**Crystals that contain nickel: degree of spin polarisation near the Fermi level and density of states near the Fermi level**

The table lists degree of spin polarisation near the Fermi level and density of states near the Fermi level for 17 crystals that contain nickel. We compute every value with PBEsol, running SIESTA. The geometry comes from another method: we relax each crystal structure with PBE before computing anything else.

| crystal | structure | degree of spin polarisation (%) | DOS within 0.2 eV of the Fermi level (states/eV per atom) |
|---|---|---|---|
| Fe4Co3Ni | I4/mmm | 69.86 | 1.0 |
| Ni3Pd2 | C2/m | 81.38 | 1.7 |
| Li2FeNiO4 | I-4m2 | 28.58 | 0.5 |
| Fe5Ni | Cmmm | 45.25 | 0.9 |
| FeNi6Pt | Pmm2 | 72.71 | 1.3 |
| NiPt | R-3m | 69.13 | 1.6 |
| NiPd | P4/nmm | 69.03 | 1.5 |
| FeNiPt | P3m1 | 58.45 | 0.9 |
| NiCu3Pt2 | P-3m1 | 51.34 | 0.8 |
| NiPt | P4/mmm | 59.56 | 1.5 |
| FeNiPt2 | Pmmm | 49.15 | 1.1 |
| MnNiPd2O4 | C2/m | 9.48 | 0.5 |
| MnNi2Pt | Pmm2 | 3.09 | 1.0 |
| MnFeNi3Pd3 | Amm2 | 50.30 | 0.7 |
| Fe2NiPt | Cmmm | 49.63 | 0.6 |
| Fe2Ni3Pt3 | P-4m2 | 55.77 | 0.8 |
| CoNiPd2 | Cmmm | 78.30 | 1.5 |

The table shows a clear tendency. Crystals whose degree of spin polarisation near the Fermi level is higher mostly have a density of states near the Fermi level that is higher too. Compare MnFeNi3Pd3 with MnNi2Pt. With 50.30 % against 3.09 %, MnFeNi3Pd3 has the higher degree of spin polarisation near the Fermi level, yet its density of states near the Fermi level of 0.7 states/eV per atom comes out lower than the 1.0 states/eV per atom we find for MnNi2Pt. Averaging the degree of spin polarisation near the Fermi level over the 3 crystals that contain manganese gives 20.96 %. Over the remaining crystals it gives 59.87 %.